### Films that contain selenium and their surface energy and minimum direct gap

The following table gives surface energy and minimum direct gap for 9 films that contain selenium. Each value is a calculated one. The method is PBE+D3(BJ), and the program is CP2K.

```
crystal           crystal structure    film  surface energy (J/m²)  minimum direct gap (eV)
ZnCdSeS(11-20)                  R3m   6.1 Å                   0.57                     1.82
LaBiSe2O(100)                P4/nmm   8.2 Å                   0.68                     0.69
Ga2Se3(010)                      Cc   5.8 Å                   0.52                     1.56
RbLuSe2(11-20)                 R-3m   4.2 Å                   0.52                     2.45
BiSb3Te4Se2(010)                 Cm   4.2 Å                   0.41                     1.23
Rb2Se(111)             antifluorite  18.4 Å                   0.23                     1.89
CdSe(10-10)                wurtzite  14.9 Å                   0.41                     1.07
AlAgSeS(010)                     Cc  12.5 Å                   0.61                     1.90
Hg2TeSe(110)                 Pmc2_1  11.6 Å                   0.24                     0.39
```

The surface energy and the minimum direct gap appear unrelated in this table.